The table lists the Debye temperature, density of states near the Fermi level and mean nearest-neighbour distance of 16 crystals of space group P4/mmm. All values were calculated with r2SCAN in VASP 6.6.1.

```json
[
  {"crystal": "TiIn", "elastic Debye temperature (K)": 366.54, "DOS within 0.2 eV of the Fermi level (states/eV per atom)": 0.7, "mean nearest-neighbour distance (Å)": 2.9824},
  {"crystal": "TiVN2", "elastic Debye temperature (K)": 890.67, "DOS within 0.2 eV of the Fermi level (states/eV per atom)": 0.6, "mean nearest-neighbour distance (Å)": 2.0852},
  {"crystal": "MnIn2", "elastic Debye temperature (K)": 249.21, "DOS within 0.2 eV of the Fermi level (states/eV per atom)": 0.5, "mean nearest-neighbour distance (Å)": 2.8165},
  {"crystal": "LaIn2Sn", "elastic Debye temperature (K)": 212.16, "DOS within 0.2 eV of the Fermi level (states/eV per atom)": 0.5, "mean nearest-neighbour distance (Å)": 3.3172},
  {"crystal": "LaPd2Sn", "elastic Debye temperature (K)": 166.22, "DOS within 0.2 eV of the Fermi level (states/eV per atom)": 0.5, "mean nearest-neighbour distance (Å)": 3.0357},
  {"crystal": "ZrTaSi2", "elastic Debye temperature (K)": 369.24, "DOS within 0.2 eV of the Fermi level (states/eV per atom)": 0.5, "mean nearest-neighbour distance (Å)": 2.6175},
  {"crystal": "LaPt2Sn", "elastic Debye temperature (K)": 159.95, "DOS within 0.2 eV of the Fermi level (states/eV per atom)": 0.4, "mean nearest-neighbour distance (Å)": 3.0356},
  {"crystal": "NiPd2Sn", "elastic Debye temperature (K)": 341.28, "DOS within 0.2 eV of the Fermi level (states/eV per atom)": 0.4, "mean nearest-neighbour distance (Å)": 2.7667},
  {"crystal": "AlNi", "elastic Debye temperature (K)": 546.05, "DOS within 0.2 eV of the Fermi level (states/eV per atom)": 0.4, "mean nearest-neighbour distance (Å)": 2.4785},
  {"crystal": "Zr2CO", "elastic Debye temperature (K)": 636.13, "DOS within 0.2 eV of the Fermi level (states/eV per atom)": 0.4, "mean nearest-neighbour distance (Å)": 2.3156},
  {"crystal": "Al4Ni3Ag", "elastic Debye temperature (K)": 470.72, "DOS within 0.2 eV of the Fermi level (states/eV per atom)": 0.3, "mean nearest-neighbour distance (Å)": 2.5134},
  {"crystal": "BaNbPO2", "elastic Debye temperature (K)": 469.28, "DOS within 0.2 eV of the Fermi level (states/eV per atom)": 0.2, "mean nearest-neighbour distance (Å)": 2.3416},
  {"crystal": "CdCoO2", "elastic Debye temperature (K)": 428.23, "DOS within 0.2 eV of the Fermi level (states/eV per atom)": 0.2, "mean nearest-neighbour distance (Å)": 2.2324},
  {"crystal": "BaTaPO2", "elastic Debye temperature (K)": 438.55, "DOS within 0.2 eV of the Fermi level (states/eV per atom)": 0.2, "mean nearest-neighbour distance (Å)": 2.3366},
  {"crystal": "ZrTiC2", "elastic Debye temperature (K)": 798.98, "DOS within 0.2 eV of the Fermi level (states/eV per atom)": 0.1, "mean nearest-neighbour distance (Å)": 2.2657},
  {"crystal": "ZrHfC2", "elastic Debye temperature (K)": 616.97, "DOS within 0.2 eV of the Fermi level (states/eV per atom)": 0.1, "mean nearest-neighbour distance (Å)": 2.3366}
]
```

No crystal in the table exceeds the Debye temperature of TiVN2, which is 890.67 K. None falls below that of LaPt2Sn, which is 159.95 K. Where the Debye temperature is higher, the mean nearest-neighbour distance is mostly smaller.

AlNi does not fit this pattern when set beside CdCoO2. Its Debye temperature is higher, 546.05 K against 428.23 K. Its mean nearest-neighbour distance is larger, 2.4785 Å against 2.2324 Å. The tendency also fails for LaIn2Sn relative to LaPt2Sn. Here LaIn2Sn is the crystal with the higher Debye temperature, 212.16 K as opposed to 159.95 K. Its mean nearest-neighbour distance, however, is larger than that of LaPt2Sn, with 3.3172 Å as opposed to 3.0356 Å. Split the table into the 3 crystals that contain lanthanum and the others. The mean Debye temperature is 179.44 K in the first group. It is 509.37 K in the second.